## Computed electron affinity and surface energy for films with (001) faces that contain oxygen

The table below lists the electron affinity and surface energy of 18 films with (001) faces that contain oxygen, all calculated with r2SCAN in VASP 6.6.1.

| crystal | crystal structure | film | electron affinity (eV) | surface energy (J/m²) |
|---|---|---|---|---|
| ZrO2(001) | P4_2/mnm | 8.1 Å | 1.9 | 2.06 |
| TaNO(001) | P2_1/c | 10.3 Å | 5.0 | 1.84 |
| HfO2(001) | P2_1/c | 10.5 Å | 2.8 | 1.76 |
| SnO2(001) | Pbcn | 5.2 Å | 6.2 | 1.58 |
| ScNbO4(001) | P2/c | 7.6 Å | 3.6 | 1.49 |
| NbInO4(001) | P2/c | 7.7 Å | 3.8 | 1.43 |
| Ga2O3(001) | C2/m | 16.9 Å | 5.4 | 1.37 |
| TiO2(001) | I4_1/amd | 4.8 Å | 4.2 | 1.30 |
| TiGeO4(001) | P2_1/c | 4.9 Å | 4.5 | 1.19 |
| NbNiO4(001) | P2/c | 5.0 Å | 6.6 | 1.12 |
| MgO(001) | rock salt | 4.2 Å | 1.5 | 1.10 |
| YAsO4(001) | I4_1/a | 8.4 Å | 3.2 | 0.92 |
| LuVO4(001) | I4_1/a | 8.2 Å | 4.8 | 0.87 |
| SrWO4(001) | I4_1/a | 8.9 Å | 2.7 | 0.54 |
| MgGeO2(001) | Pnma | 15.1 Å | 3.6 | 0.52 |
| BiPO4(001) | Cmcm | 14.4 Å | 3.1 | 0.41 |
| BaO2(001) | I4/mmm | 13.5 Å | 1.8 | 0.34 |
| NaReO4(001) | I4_1/a | 11.5 Å | 4.6 | 0.24 |

Of all entries, NbNiO4(001) has the largest electron affinity at 6.6 eV, and MgO(001) has the smallest electron affinity at 1.5 eV. No clear pattern connects electron affinity with surface energy across the table.